Lattice parameter c, elastic constant C13 and volume per atom of crystals of space group P-6

This table holds lattice parameter c, elastic constant C13 and volume per atom of 6 crystals of space group P-6. Each value is a PET-OMat-S+D3(BJ) result from UPET.

| crystal | c (Å) | C13 (GPa) | volume per atom (Å³) |
|---|---|---|---|
| Ge3Sn3N8 | 3.250 | 26.1 | 14.211 |
| Zr3Si3N8 | 3.146 | 47.9 | 13.459 |
| V3In3N8 | 3.286 | 76.4 | 14.798 |
| Ti3Si3N8 | 3.037 | 111.1 | 12.085 |
| Si3Ge3N8 | 3.000 | 95.4 | 11.409 |
| Hf3Si3N8 | 3.145 | 81.1 | 13.397 |

Elastic constant C13 and lattice parameter c tend to move in opposite directions. A higher elastic constant C13 usually comes with a smaller lattice parameter c. V3In3N8 and Ge3Sn3N8 go against this. V3In3N8 has the higher elastic constant C13 (76.4 GPa against 26.1 GPa), yet its lattice parameter c is larger: 3.286 Å against 3.250 Å. No steady trend in elastic constant C13 appears down the group: Ti3Si3N8 111.1 GPa, Zr3Si3N8 47.9 GPa, Hf3Si3N8 81.1 GPa. The elastic constant C13 ranges from 26.1 GPa for Ge3Sn3N8 to 111.1 GPa for Ti3Si3N8.